## Results for crystals of space group P3m1 that contain sulfur: minimum direct gaps

For 9 crystals of space group P3m1 that contain sulfur, the minimum direct gaps were calculated with HSE06+D3(BJ) using VASP 6.6.1. The results are collected in the following table. Structural relaxation had been performed separately, with PBEsol, before the values reported here were computed. Unlike the other columns, the mean atomic mass is derived from the formula alone and not from the calculations.

| crystal | mean atomic mass (u) | minimum direct gap (eV) |
|---|---|---|
| Zn2Be2SeS3 | 40.49 | 4.2 |
| MgZn5S6 | 45.30 | 3.5 |
| Mg2TeS | 52.07 | 2.4 |
| Zn5SnS6 | 53.16 | 1.4 |
| BeCdSeS | 58.11 | 2.0 |
| Cd2SeS | 83.96 | 1.7 |
| CdHgS2 | 94.28 | 1.2 |
| Cd2TeS | 96.12 | 0.9 |
| CdHgSeS | 106.01 | 0.8 |

Crystals with a larger minimum direct gap tend to have a lower mean atomic mass, although the relation is not strict. A counterexample is provided by BeCdSeS and Zn5SnS6. The former has the larger minimum direct gap, 2.0 eV as opposed to 1.4 eV, but the higher mean atomic mass, 58.11 u as opposed to 53.16 u. Among the entries, Zn2Be2SeS3 has the largest minimum direct gap, at 4.2 eV, and CdHgSeS has the smallest minimum direct gap, at 0.8 eV. Averaged over the 5 crystals that contain cadmium, the minimum direct gap is 1.3 eV. The average for the other crystals is 2.9 eV.